**Worked example: density and minimum optical phonon frequency of crystals of space group P6_3/mmc that contain oxygen**

The table below lists the density and minimum optical phonon frequency of 8 crystals of space group P6_3/mmc that contain oxygen, all calculated with PBE in VASP.

| crystal | density (g/cm³) | min. optical phonon at Γ (cm⁻¹) |
|---|---|---|
| YAuO2 | 7.84 | 29.27 |
| AlCuO2 | 4.96 | 72.18 |
| BaO | 5.06 | 76.25 |
| InAgO2 | 6.88 | 28.34 |
| GaCuO2 | 6.00 | 50.74 |
| AgBiO2 | 7.64 | 17.95 |
| InCuO2 | 6.12 | 35.05 |
| K2CO3 | 2.22 | 44.06 |

Crystals with a higher density mostly have a lower minimum optical phonon frequency. Not every pair follows this. Although BaO has a higher density than K2CO3 (5.06 g/cm³ against 2.22 g/cm³), its minimum optical phonon frequency is higher (76.25 cm⁻¹ against 44.06 cm⁻¹). Looking down the minimum optical phonon frequency column, the largest value belongs to BaO (76.25 cm⁻¹) and the smallest to AgBiO2 (17.95 cm⁻¹). When one element is replaced by the one below it in the periodic table, the minimum optical phonon frequency goes down each time (AlCuO2 72.18 cm⁻¹, GaCuO2 50.74 cm⁻¹, InCuO2 35.05 cm⁻¹).